# Ionisation energy, electron affinity and band gap for a set of films that contain germanium

The table below lists the ionisation energy, electron affinity and band gap of 11 films that contain germanium. All values were calculated with PBE+D3 in CP2K.

| crystal | crystal structure | film | ionisation energy (eV) | electron affinity (eV) | band gap (eV) |
|---|---|---|---|---|---|
| Ge2Sn(010) | Imm2 | 6.4 Å, H-capped | 4.37 | 3.616 | 0.7 |
| SiGeO4(010) | Pc | 10.2 Å | 7.98 | 4.674 | 3.3 |
| GeSn(10-10) | wurtzite | 3.7 Å, H-capped | 4.58 | 3.268 | 1.3 |
| Si2GeSnC2(11-20) | P3m1 | 3.5 Å | 4.51 | 3.981 | 0.5 |
| BaGeF6(11-20) | R-3m | 3.7 Å | 8.70 | 3.013 | 5.7 |
| GeSnO4(010) | Cmmm | 10.0 Å | 7.16 | 6.508 | 0.7 |
| Si2Ge3C(100) | Imm2 | 3.6 Å | 4.78 | 4.539 | 0.2 |
| GeO2(001) | P4_12_12 | 7.2 Å | 7.92 | 5.846 | 2.1 |
| Ge2SnPb(11-20) | P3m1 | 8.9 Å | 4.51 | 4.303 | 0.2 |
| SiGeSn2(11-20) | R3m | 4.3 Å, H-capped | 4.73 | 3.022 | 1.7 |
| Ge3N4(0001) | P6_3/m | 6.2 Å | 6.15 | 5.143 | 1.0 |

The ionisation energy mostly follows the band gap. Crystals whose band gap is larger generally show a higher ionisation energy. Ge2Sn(010) runs against this trend. Its band gap is larger than that of Si2Ge3C(100) (0.7 eV against 0.2 eV), yet its ionisation energy is lower (4.37 eV against 4.78 eV). Averaged over the 6 crystals that contain tin, the band gap is 0.8 eV, compared with 2.5 eV for the rest.